The calculations covered 7 films with (001) faces that contain nickel. They were done in SevenNet 0.13.0 with SevenNet-0. The table records the surface energy and mean nearest-neighbour distance for each.

| crystal | crystal structure | film | surface energy (J/m²) | mean nearest-neighbour distance (Å) |
|---|---|---|---|---|
| LuNi4As2(001) | P4_2/mnm | 9.3 Å | 1.4 | 2.4284 |
| Ni(001) | fcc | 19.3 Å | 1.9 | 2.4682 |
| NiSi(001) | P2_13 | 6.8 Å | 0.7 | 2.3134 |
| Ni2Ge(001) | Pnma | 14.6 Å | 1.4 | 2.3913 |
| Fe2NiPt3(001) | P2/m | 6.6 Å | 1.5 | 2.6014 |
| Ni2SiGe(001) | P2_1/m | 17.0 Å | 1.0 | 2.3260 |
| Co4Ni(001) | Immm | 18.3 Å | 2.2 | 2.4548 |

We saw a tendency in the table. Where the surface energy was higher, the mean nearest-neighbour distance was mostly larger too. Co4Ni(001) went against this. Its surface energy was higher than that of Fe2NiPt3(001) (2.2 J/m² against 1.5 J/m²). Yet its mean nearest-neighbour distance was smaller: 2.4548 Å against 2.6014 Å. The mean nearest-neighbour distance was largest for Fe2NiPt3(001) (2.6014 Å) and smallest for NiSi(001) (2.3134 Å).